We begin with a table of 6 point defects in crystals that contain nitrogen, giving the density of states near the Fermi level and defect formation energy of each as calculated with PBEsol in the program Quantum ESPRESSO.

| crystal | crystal structure | defect | DOS within 0.4 eV of the Fermi level (states/eV per atom) | defect formation energy (eV) |
|---|---|---|---|---|
| HfTi3N4 | Pmmm | Hf vacancy, cell of 31 atoms | 0.38 | 3.73 |
| Ti2AlN | Cmcm | Al vacancy, −0.5% biaxial strain in the (10-10) plane, cell of 31 atoms | 0.54 | 3.26 |
| Nb3CN2 | P-6m2 | N interstitial, cell of 25 atoms | 0.24 | 2.05 |
| ZrNbN2 | P-6m2 | Nb-on-Zr antisite, cell of 36 atoms | 0.36 | 1.08 |
| TaWMoN3 | P3m1 | Mo vacancy, cell of 23 atoms | 0.28 | −0.58 |
| Al2PN | R-3m | Al vacancy, cell of 27 atoms | 0.16 | −1.17 |

Of all the crystals listed, the Al vacancy in Ti2AlN has the highest density of states near the Fermi level (0.54 states/eV per atom) and the Al vacancy in Al2PN the lowest (0.16 states/eV per atom). The defect formation energy and the density of states near the Fermi level broadly rise together: the crystals with a higher defect formation energy are, for the most part, those with a higher density of states near the Fermi level. Compare the Hf vacancy in HfTi3N4 with the Al vacancy in Ti2AlN: the Hf vacancy in HfTi3N4 has the higher defect formation energy, 3.73 eV as against 3.26 eV, and yet its density of states near the Fermi level (0.38 states/eV per atom) is lower than that of the Al vacancy in Ti2AlN (0.54 states/eV per atom).

The defects are neutral, and their energies are for atoms exchanged with the pure elements.